We calculated the volume per atom, density of states near the Fermi level and formation energy of 13 crystals that contain germanium with r2SCAN in VASP 6.6.1. The table gives the values. No calculation was needed for the mean atomic mass, which followed from the formula.

```
crystal             volume per atom (Å³)  DOS within 0.2 eV of the Fermi level (states/eV per atom)  formation energy (eV/atom)  mean atomic mass (u)
Fe4Co2SiGe (P-4m2)                11.144                                                      0.604                      -0.220                 55.25
HfTiSiGe (Cmm2)                   16.740                                                      0.467                      -0.464                 81.77
PtGe2 (Pnnm)                      17.697                                                      0.349                      -0.332                113.45
SiGe2 (I4/mmm)                    18.981                                                      0.389                       0.620                 57.78
LuNi2Ge2 (I4/mmm)                 15.439                                                      0.604                      -0.669                 87.52
Si5GePb2 (Cmm2)                   24.686                                                      0.035                       0.266                 78.43
WMoSiGe (Pmm2)                    15.366                                                      0.341                      -0.014                 95.13
LiYGe (P6_3mc)                    19.990                                                      0.146                      -0.823                 56.16
GeSn (R-3m)                       29.143                                                      0.146                       0.127                 95.67
SiGe4Sn3 (R3)                     24.604                                                      0.286                       0.224                 84.34
LaIrGe (I4_1md)                   22.709                                                      0.432                      -0.965                134.59
Li2CdGe (P-6m2)                   18.664                                                      0.459                       0.156                 49.73
TiPdGe (P4/nmm)                   15.941                                                      0.745                      -0.438                 75.64
```

In this set, the density of states near the Fermi level was highest for TiPdGe, with 0.745 states/eV per atom, and lowest for Si5GePb2, with 0.035 states/eV per atom. Crystals with a larger volume per atom mostly had a lower density of states near the Fermi level. Li2CdGe did not follow this tendency. Its volume per atom was larger than that of WMoSiGe (18.664 Å³ against 15.366 Å³), yet its density of states near the Fermi level was higher, at 0.459 states/eV per atom against 0.341 states/eV per atom.